The surface energy and mean nearest-neighbour distance tabulated here were calculated for 13 films with (10-10) faces that contain tin. The calculations used MACE-MPA-0 and were run in MACE 0.3.16.

| crystal | crystal structure | film | surface energy (J/m²) | mean nearest-neighbour distance (Å) |
|---|---|---|---|---|
| Sn3Te2S(10-10) | P-3m1 | 11.2 Å | 0.23 | 2.927 |
| PbSnS2(10-10) | R-3m | 6.0 Å | 0.27 | 2.667 |
| Sn3Te2Se(10-10) | P-3m1 | 3.8 Å | 0.33 | 2.900 |
| Sn3Se2S(10-10) | P-3m1 | 3.6 Å | 0.35 | 2.699 |
| AuSn(10-10) | NiAs type | 7.6 Å | 0.48 | 2.825 |
| CuAu5Sn6(10-10) | P-3m1 | 11.4 Å | 0.50 | 2.776 |
| CuSn(10-10) | NiAs type | 14.3 Å | 0.63 | 2.618 |
| NiAuSn2(10-10) | P-3m1 | 10.9 Å | 0.70 | 2.639 |
| SiSnC2(10-10) | P6_3mc | 14.5 Å | 0.98 | 1.953 |
| YAuSn(10-10) | P6_3mc | 12.2 Å | 1.08 | 2.873 |
| Sn3N4(10-10) | P6_3/m | 7.6 Å | 1.13 | 2.034 |
| Ni6Cu2AuSn3(10-10) | P-3m1 | 10.9 Å | 1.26 | 2.521 |
| CoSn(10-10) | P6/mmm | 15.1 Å | 1.41 | 2.566 |

There is a general tendency for the surface energy to be lower where the mean nearest-neighbour distance is larger, although the pattern is not strict. One departure from the trend involves YAuSn(10-10) and PbSnS2(10-10). The mean nearest-neighbour distance is 2.873 Å for YAuSn(10-10) and 2.667 Å for PbSnS2(10-10), whereas the surface energy is 1.08 J/m² and 0.27 J/m² respectively, so the surface energy of YAuSn(10-10) is higher despite its larger mean nearest-neighbour distance. Comparing Sn3Te2Se(10-10) with YAuSn(10-10) shows that similar mean nearest-neighbour distances (2.900 Å, 2.873 Å) can coexist with quite different surface energies (0.33 J/m², 1.08 J/m²). At 2.927 Å, the mean nearest-neighbour distance of Sn3Te2S(10-10) exceeds that of every other entry, and at 1.953 Å, the mean nearest-neighbour distance of SiSnC2(10-10) is below all the rest.